**Point defects in crystals that contain iron compared by change in volume per atom and distance to the site's neighbours**

Here we compare 13 point defects in crystals that contain iron. We calculate their change in volume per atom and distance to the site's neighbours with MACE-MPA-0, using MACE 0.3.16.

```
crystal	crystal structure	defect	change in volume (%)	mean distance to neighbours (Å)
Fe2CoNiB4	Pm	25% Al	18.6	2.4788
Fe3Ni4Pd3Pt2	P2/m	Au-doped, cell of 24 atoms	0.6	2.6992
Fe2Ni3	R-3m	4.76% Mn	0.4	2.5319
AlFeO3	R32	Mn-doped, cell of 40 atoms	-0.2	1.9811
MnFe	CsCl type	25% Ni	1.9	2.4484
FeNiPt	P3m1	25% Cu	-2.8	2.6604
InFe2Sb	P-6m2	11.1% P	-1.1	2.4804
FeNi6Pt	Fm-3m	Au-doped, cell of 32 atoms	0.5	2.5800
LaFe4Sb12	Im-3	8.33% Si	-2.2	2.3540
FeSi	P2_13	As-doped, cell of 32 atoms	0.7	2.5692
AlGaFeCo	P4mm	Zn-doped, cell of 32 atoms	0.4	2.5034
Fe5Co2	Fmmm	25% Zn	1.1	2.5178
BaFeCoAs2	I-4m2	Ni-doped, cell of 25 atoms	0.5	2.3837
```

We see no clear link between the change in volume per atom and the distance to the site's neighbours here. Of all entries, Au-doped Fe3Ni4Pd3Pt2 shows the largest distance to the site's neighbours (2.6992 Å), while Mn-doped AlFeO3 shows the smallest distance to the site's neighbours (1.9811 Å).